# Computed work function, surface energy and mean nearest-neighbour distance for a set of films with (010) faces that contain nickel

Calculated values (LDA, SIESTA) of the work function, surface energy and mean nearest-neighbour distance for 10 films with (010) faces that contain nickel follow.

| crystal | crystal structure | film | work function (eV) | surface energy (J/m²) | mean nearest-neighbour distance (Å) |
|---|---|---|---|---|---|
| CoNiSi2(010) | Pmn2_1 | 15.6 Å | 4.96 | 3.233 | 2.24 |
| FeNiPd(010) | Imm2 | 7.0 Å | 4.63 | 2.918 | 2.44 |
| NiPtGe2(010) | P2_1/m | 5.4 Å | 4.78 | 1.803 | 2.34 |
| NiPtSiGe(010) | Pmc2_1 | 11.8 Å | 4.89 | 2.219 | 2.32 |
| NiPdSi2(010) | Pmn2_1 | 10.9 Å | 4.84 | 2.156 | 2.32 |
| NiPtSi2(010) | Pmc2_1 | 5.9 Å | 4.83 | 2.590 | 2.29 |
| TiNiGe2(010) | Pmn2_1 | 11.5 Å | 4.05 | 1.492 | 2.44 |
| ZrNiSi2(010) | Pmn2_1 | 5.7 Å | 3.18 | 2.537 | 2.40 |
| VNi2(010) | Immm | 3.5 Å | 4.56 | 3.709 | 2.35 |
| ZnNiS4(010) | P2_1/c | 8.6 Å | 4.94 | 0.591 | 2.18 |

The largest work function in the table belongs to CoNiSi2(010) (4.96 eV), the smallest to ZrNiSi2(010) (3.18 eV). Crystals with a larger work function mostly have a smaller mean nearest-neighbour distance. An exception: FeNiPd(010), with work function 4.63 eV, has a mean nearest-neighbour distance of 2.44 Å, while ZrNiSi2(010), with work function 3.18 eV, has 2.40 Å. So FeNiPd(010) has the larger work function, but its mean nearest-neighbour distance is larger.